### Values of work function and surface energy for films with (110) faces

In the following table, 13 films with (110) faces are compared by their work function and surface energy, as calculated with PBEsol in Quantum ESPRESSO.

| crystal | crystal structure | film | work function (eV) | surface energy (J/m²) |
|---|---|---|---|---|
| ZrN(110) | rock salt | 4.8 Å | 3.225 | 2.99 |
| ZrTiS2(110) | P4mm | 4.9 Å | 3.436 | 0.58 |
| Ti3Co2NiSi3(110) | Amm2 | 3.5 Å | 3.851 | 2.60 |
| TiNbSi4(110) | F222 | 8.3 Å | 4.215 | 2.65 |
| WSiGe(110) | I4mm | 9.2 Å | 4.441 | 2.22 |
| W6C5(110) | C2/m | 8.7 Å | 4.450 | 2.43 |
| Al4Cu(110) | I4/mmm | 4.0 Å | 4.512 | 1.26 |
| AlPt(110) | P2_13 | 6.9 Å | 4.626 | 1.98 |
| NiO(110) | rock salt | 5.8 Å | 4.796 | 1.00 |
| W(110) | bcc | 13.4 Å | 4.928 | 3.54 |
| Fe(110) | bcc | 9.8 Å | 5.026 | 2.89 |
| Au(110) | fcc | 17.3 Å | 5.128 | 1.26 |
| SiN2(110) | Pa-3 | 4.7 Å | 5.144 | 4.67 |

Among these crystals, SiN2(110) shows the highest surface energy (4.67 J/m²), while ZrTiS2(110) shows the lowest (0.58 J/m²). Within this set, the work function does not follow the surface energy in any recognizable way. The 4 crystals that contain silicon have a mean surface energy of 3.04 J/m², compared with 1.99 J/m² for the rest.